For each of 13 films that contain phosphorus, the table gives the electron affinity, band gap and ionisation energy as calculated with PBE+D3(BJ) in GPAW. I took the structures from an earlier relaxation with PBE.

\begin{tabular}{lrrrrr}
\hline
crystal & crystal structure & film & electron affinity (eV) & band gap (eV) & ionisation energy (eV) \\
\hline
Al2GaP3(010) & Cc & 17.5 Å & 4.441 & 1.17 & 5.6 \\
Ga2AsP(11-20) & R3m & 4.0 Å & 3.644 & 1.80 & 5.4 \\
Ga3In2P5(100) & Imm2 & 6.0 Å & 4.683 & 0.70 & 5.4 \\
Ga2SbP(100) & Pmn2\_1 & 4.1 Å & 3.724 & 1.64 & 5.4 \\
GaP(10-10) & wurtzite & 13.5 Å & 3.857 & 1.40 & 5.3 \\
GaIn2P3(100) & I-4m2 & 8.2 Å & 3.969 & 1.25 & 5.2 \\
Ga3SbAsP(010) & Cm & 4.1 Å & 3.758 & 1.44 & 5.2 \\
InP(110) & zinc blende & 10.5 Å & 4.142 & 1.05 & 5.2 \\
In3As2P(11-20) & P3m1 & 4.3 Å & 3.418 & 1.69 & 5.1 \\
GaBP2(11-20) & P3m1 & 8.8 Å & 4.334 & 0.65 & 5.0 \\
In2SbP(110) & – & 9 Å, P at the surface & 4.256 & 0.52 & 4.8 \\
Li4CdP2(11-20) & R-3m & 10.9 Å & 3.383 & 0.86 & 4.2 \\
LiBeP(100) & P4/nmm & 3.6 Å & 2.263 & 1.84 & 4.1 \\
\hline
\end{tabular}

Where the electron affinity is larger, the band gap is mostly smaller. GaP(10-10) does not follow this: its electron affinity is larger than that of Li4CdP2(11-20) (3.857 eV against 3.383 eV), yet its band gap is larger (1.40 eV against 0.86 eV). Another exception concerns Al2GaP3(010) and In2SbP(110): Al2GaP3(010) has the larger electron affinity (4.441 eV against 4.256 eV), yet its band gap of 1.17 eV is larger than the 0.52 eV of In2SbP(110). In3As2P(11-20) and Li4CdP2(11-20) have nearly the same electron affinity (3.418 eV and 3.383 eV) but clearly different values of the band gap (1.69 eV and 0.86 eV).